Table of lattice parameter c, density and formation energy for crystals of space group P-6m2 that contain bromine

The 14 crystals of space group P-6m2 that contain bromine in the table below were calculated with LDA in VASP, and for each we give the lattice parameter c, density and formation energy.

| crystal | c (Å) | density (g/cm³) | formation energy (eV/atom) |
|---|---|---|---|
| Mg2IBr3 | 10.5330 | 3.7 | -1.4558 |
| VCu2BrN2 | 9.2090 | 6.9 | -0.2728 |
| TaCu2BrN2 | 9.1852 | 9.2 | -0.3796 |
| Cu2IBr3 | 10.2266 | 5.4 | -0.4017 |
| Zn2IBr3 | 10.2871 | 4.8 | -0.7650 |
| VBiP2Br2 | 12.3523 | 5.8 | -0.4182 |
| Co2IBr3 | 9.9485 | 5.8 | -0.2402 |
| Ca2IBr3 | 11.2976 | 3.2 | -2.0426 |
| CsBa2PBr2 | 12.5705 | 4.5 | -1.7463 |
| Sr2IBr3 | 11.9082 | 3.3 | -2.0927 |
| NbCu2BrN2 | 9.1336 | 7.3 | -0.3937 |
| VInP2Br2 | 11.5874 | 4.9 | -0.4618 |
| Cu2PBrN2 | 10.0378 | 6.5 | 0.4700 |
| Cd2IBr3 | 10.8361 | 4.8 | -0.8177 |

Crystals with a higher density mostly show a higher formation energy too, although not every pair need follow this. One departure concerns TaCu2BrN2 and Cu2PBrN2. With 9.2 g/cm³, TaCu2BrN2 has a higher density than Cu2PBrN2 with 6.5 g/cm³, but its formation energy is lower: -0.3796 eV/atom compared with 0.4700 eV/atom. Down the group, the formation energy shows no steady trend: VCu2BrN2 -0.2728 eV/atom, NbCu2BrN2 -0.3937 eV/atom, TaCu2BrN2 -0.3796 eV/atom.